Values of outward shift of the neighbours, maximum shift of a host atom and defect formation energy are given for 9 point defects in crystals that contain hafnium. They were obtained from MACE-MPA-0+D3(BJ) calculations run in MACE 0.3.16.

```
crystal     crystal structure                                      defect  mean outward shift of neighbours (Å)  max. shift of a host atom (Å)  defect formation energy (eV)
Hf5SeS9                  P3m1   S vacancy (site 8 of 9), cell of 44 atoms                                   0.3                           0.29                           3.7
HfGeSn2O8                  Pm  Sn vacancy (site 2 of 2), cell of 23 atoms                                   0.2                           0.90                          10.7
ZrHf2SnO8                Pmmm  O vacancy (next to 3 Hf), cell of 23 atoms                                   0.1                           0.19                           6.1
ZrHfTi2O8                  Cm   O vacancy (site 2 of 8), cell of 35 atoms                                   0.1                           0.31                           5.6
BaSrHfTiO6              F-43m                Ba vacancy, cell of 39 atoms                                   0.1                           0.08                           8.1
ZrHf2Se6                P-3m1         Hf-on-Zr antisite, cell of 36 atoms                                   0.0                           0.02                          -0.1
ZrHf3O8                 I-42m         Hf-on-Zr antisite, cell of 48 atoms                                   0.0                           0.03                          -0.6
Ba2ZrHfO6              P4/mmm         Zr-on-Ba antisite, cell of 30 atoms                                  -0.1                           0.54                           2.9
Sr2HfO4              P4_2/ncm         Hf-on-Sr antisite, cell of 28 atoms                                  -0.3                           0.76                           1.6
```

Crystals with a larger outward shift of the neighbours tend to have a higher defect formation energy. Counter to this, the S vacancy in Hf5SeS9 combines a larger outward shift of the neighbours than the Ba vacancy in BaSrHfTiO6 (0.3 Å against 0.1 Å) with a lower defect formation energy (3.7 eV against 8.1 eV).

All defects are taken as neutral, and their energies are for atoms exchanged with the pure elements.